### A data brief on point defects in crystals that contain oxygen: maximum gap near the Fermi level and maximum atomic spin moment

The table below gives the maximum gap near the Fermi level and maximum atomic spin moment of 10 point defects in crystals that contain oxygen, calculated with HSE06@PBE in GPAW 26.7.0. Before these calculations, all structures were relaxed with PBEsol.

| crystal | crystal structure | defect | max. gap near the Fermi level (eV) | max. spin moment of an atom (μB) |
|---|---|---|---|---|
| Ge2N2O | Cmc2_1 | N vacancy, cell of 29 atoms | 1.7 | 0.108 |
| SiGeN2O | P2_1 | 16.7% F | 2.2 | 0.220 |
| RbTaO3 | C2/m | 8.33% N | 2.4 | 0.252 |
| SnO2 | P4_2/mnm | F interstitial, cell of 25 atoms | 1.8 | 0.280 |
| SiO2 | C2 | N-doped, cell of 24 atoms | 3.5 | 0.284 |
| Ga2O3 | C2/m | 5.56% N | 3.2 | 0.299 |
| LaNbO4 | C2/c | Nb interstitial, cell of 25 atoms | 3.4 | 0.344 |
| Li3TaO4 | Pmn2_1 | Ta interstitial, cell of 33 atoms | 3.8 | 0.365 |
| LiAlO2 | P4_12_12 | Al vacancy, cell of 31 atoms | 4.1 | 0.373 |
| Y2Si2O7 | P2_1/c | 12.5% Zr | 5.4 | 0.570 |

As a rule, the maximum gap near the Fermi level is larger where the maximum atomic spin moment is larger, though the trend is not strict. The trend does not hold for the F interstitial in SnO2 and SiGeN2O with 16.7% F. Although the F interstitial in SnO2 has a larger maximum atomic spin moment (0.280 μB versus 0.220 μB), its maximum gap near the Fermi level is smaller, at 1.8 eV compared with 2.2 eV.